Computed elastic constant C33, maximum zone-centre phonon frequency without LO shift and density for crystals of space group R3m

For 12 crystals of space group R3m, we calculated the elastic constant C33, maximum zone-centre phonon frequency without LO shift and density with PET-MAD-S 1.6, using UPET, and the results are collected in the table below.

| crystal | C33 (GPa) | max. phonon at Γ, no LO shift (cm⁻¹) | density (g/cm³) |
|---|---|---|---|
| Ga3Pt2Sn | 117.8 | 178.36 | 10.626 |
| Cd2PI | 34.7 | 306.74 | 5.004 |
| HfTiC | 249.4 | 569.93 | 8.976 |
| Mg2Cd2HgSe5 | 78.1 | 313.34 | 5.146 |
| GaInBiSb | 79.0 | 186.52 | 6.356 |
| NaLiBrCl | 51.9 | 310.65 | 2.832 |
| InAgSn | 67.6 | 113.59 | 8.171 |
| ScAl2GaN4 | 562.7 | 791.28 | 5.018 |
| Cu5SeS4 | 135.2 | 332.83 | 4.904 |
| CdRuP2 | 145.7 | 434.16 | 5.539 |
| AlGaSbP | 131.5 | 380.18 | 4.229 |
| Pd5SiSn | 109.8 | 271.40 | 9.713 |

There is a broad tendency for the maximum zone-centre phonon frequency without LO shift to be higher in crystals whose elastic constant C33 is higher. The trend does not hold for Ga3Pt2Sn and NaLiBrCl. Although the elastic constant C33 of Ga3Pt2Sn, 117.8 GPa, is higher than that of NaLiBrCl, 51.9 GPa, its maximum zone-centre phonon frequency without LO shift is lower, at 178.36 cm⁻¹ against 310.65 cm⁻¹.